Computed values of formation energy, density and mean nearest-neighbour distance for crystals that contain silicon

The table below lists the formation energy, density and mean nearest-neighbour distance of 9 crystals that contain silicon, as I calculated them with SevenNet-l3i5 in SevenNet. I did not calculate the mean atomic mass. It follows directly from the formula of each crystal.

```json
[
  {"crystal": "TaCoSi", "structure": "half-Heusler", "formation energy (eV/atom)": -0.471, "mean atomic mass (u)": 89.32, "density (g/cm³)": 9.82, "mean nearest-neighbour distance (Å)": 2.45},
  {"crystal": "SiSn2C", "structure": "P3m1", "formation energy (eV/atom)": 0.693, "mean atomic mass (u)": 69.38, "density (g/cm³)": 5.29, "mean nearest-neighbour distance (Å)": 2.35},
  {"crystal": "TaNbSi4", "structure": "Amm2", "formation energy (eV/atom)": -0.452, "mean atomic mass (u)": 64.37, "density (g/cm³)": 7.02, "mean nearest-neighbour distance (Å)": 2.55},
  {"crystal": "Fe4Si3Ge", "structure": "R3", "formation energy (eV/atom)": -0.433, "mean atomic mass (u)": 47.53, "density (g/cm³)": 6.96, "mean nearest-neighbour distance (Å)": 2.31},
  {"crystal": "Si5Ge3", "structure": "Cm", "formation energy (eV/atom)": 0.004, "mean atomic mass (u)": 44.79, "density (g/cm³)": 3.44, "mean nearest-neighbour distance (Å)": 2.39},
  {"crystal": "Co2NiRuSi8", "structure": "R3m", "formation energy (eV/atom)": -0.440, "mean atomic mass (u)": 41.86, "density (g/cm³)": 5.18, "mean nearest-neighbour distance (Å)": 2.31},
  {"crystal": "Si4GeSnN8", "structure": "P1", "formation energy (eV/atom)": -0.577, "mean atomic mass (u)": 29.70, "density (g/cm³)": 4.47, "mean nearest-neighbour distance (Å)": 1.77},
  {"crystal": "Ga2Si2O7", "structure": "C2/m", "formation energy (eV/atom)": -2.287, "mean atomic mass (u)": 27.96, "density (g/cm³)": 4.33, "mean nearest-neighbour distance (Å)": 1.69},
  {"crystal": "SiO2", "structure": "fluorite", "formation energy (eV/atom)": -1.532, "mean atomic mass (u)": 20.03, "density (g/cm³)": 4.15, "mean nearest-neighbour distance (Å)": 1.98}
]
```

Of the crystals listed, TaCoSi has the highest density (9.82 g/cm³) and Si5Ge3 the lowest density (3.44 g/cm³). As a rule, the mean atomic mass and the density rise together in this table, though not in every case.

The tendency does not hold for Si5Ge3 and Si4GeSnN8. The mean atomic mass of Si5Ge3 is higher (44.79 u against 29.70 u), but its density (3.44 g/cm³) is lower than that of Si4GeSnN8 (4.47 g/cm³). Si5Ge3 is less dense than Si4GeSnN8 even though its atoms are heavier. The reason is that they take up more room, with a volume per atom of 21.597 Å³ against 11.021 Å³.